For 6 point defects in crystals that contain tungsten, the distance to the site's neighbours, maximum gap near the Fermi level and change in volume per atom were calculated with PBEsol using VASP 6.6.1. The results are given in the table below.

```
crystal,crystal structure,defect,mean distance to neighbours (Å),max. gap near the Fermi level (eV),change in volume (%)
MgZnW2O8,P2,"Mo-doped, cell of 24 atoms",1.943,2.773,-0.289
Na2WSnO6,R-3,"Nb-doped, cell of 40 atoms",1.964,2.764,1.305
ZnWO4,P2/c,"Bi-doped, cell of 24 atoms",2.289,2.199,6.530
Ba2MgWO6,Fm-3m,"Cu-doped, cell of 40 atoms",2.103,1.479,-0.152
WO3,P-42_1m,12.5% Bi,2.041,1.329,2.710
WSb2O6,P-1,"Cl-doped, cell of 36 atoms",2.387,0.777,4.008
```

A tendency was seen for the change in volume per atom to be larger in crystals with a larger distance to the site's neighbours. The trend was broken by Cu-doped Ba2MgWO6 and Nb-doped Na2WSnO6: although the distance to the site's neighbours was larger for Cu-doped Ba2MgWO6 (2.103 Å) than for Nb-doped Na2WSnO6 (1.964 Å), the change in volume per atom of Cu-doped Ba2MgWO6 was smaller, at -0.152 % against 1.305 %. With 6.530 %, Bi-doped ZnWO4 showed the largest change in volume per atom of all entries. At the other end, the change in volume per atom of Mo-doped MgZnW2O8 was -0.289 %.